What follows is a table of 10 crystals of two elements with their volume per atom and maximum zone-centre phonon frequency without LO shift, each value calculated with r2SCAN+D3(BJ) in the unnamed code.

```
crystal            volume per atom (Å³)  max. phonon at Γ, no LO shift (cm⁻¹)
GaSb (wurtzite)                  28.348                                   228
AuBr (I4_1/amd)                  27.972                                   240
SnSe2 (CdI2 type)                26.298                                   251
YCl (P-3m1)                      27.706                                   280
HfS2 (R-3m)                      22.853                                   336
MoS2 (R3m)                       17.844                                   471
SiS2 (I-42d)                     21.612                                   553
In2O3 (Cmc2_1)                   12.328                                   641
SnO2 (rutile)                    12.004                                   772
GeO2 (Pbcn)                       9.064                                   829
```

The volume per atom and the maximum zone-centre phonon frequency without LO shift broadly run against each other here, so that a larger volume per atom usually comes with a lower maximum zone-centre phonon frequency without LO shift. An example that does not follow the pattern is YCl, whose volume per atom of 27.706 Å³ exceeds the 26.298 Å³ of SnSe2, while the maximum zone-centre phonon frequency without LO shift of YCl (280 cm⁻¹) is higher than that of SnSe2 (251 cm⁻¹). The 3 crystals that contain oxygen have a mean maximum zone-centre phonon frequency without LO shift of 747 cm⁻¹, while the others average 337 cm⁻¹. No crystal in the table has a maximum zone-centre phonon frequency without LO shift above that of GeO2, which is 829 cm⁻¹, or below that of GaSb, which is 228 cm⁻¹.